Results for crystals of space group R3: band gap and effective electron mass

This table covers 12 crystals of space group R3. Their band gap and effective electron mass come from mBJ calculations run in VASP. Before these calculations, all structures had been relaxed with r2SCAN. Unlike the other columns, the mean atomic mass follows directly from the formula.

```
crystal     mean atomic mass (u)  band gap (eV)  electron mass (mₑ)
Zn2SiSnO6                   37.4            4.3                 0.4
MgHfCdGeO6                  48.4            5.0                 0.4
Mg2SiGeO6                   24.5            6.8                 0.5
LuScAlInO6                  45.8            5.4                 0.5
Sc2SnPbO6                   51.2            3.4                 0.9
Li7SbO6                     19.0            5.8                 0.9
CsZnAs3O6                   47.2            4.4                 1.0
CsCdAs3O6                   51.5            4.1                 1.0
Li7BiO6                     25.3            3.6                 1.2
CsHgAs3O6                   59.5            2.7                 1.3
MgCdWGeO6                   48.9            2.1                 1.9
AlFeBi2O6                   59.7            2.3                 3.4
```

As the effective electron mass increases, the band gap mostly decreases. Li7SbO6 and Zn2SiSnO6 run against this tendency: Li7SbO6 has the larger effective electron mass (0.9 mₑ against 0.4 mₑ), yet its band gap is larger, 5.8 eV against 4.3 eV.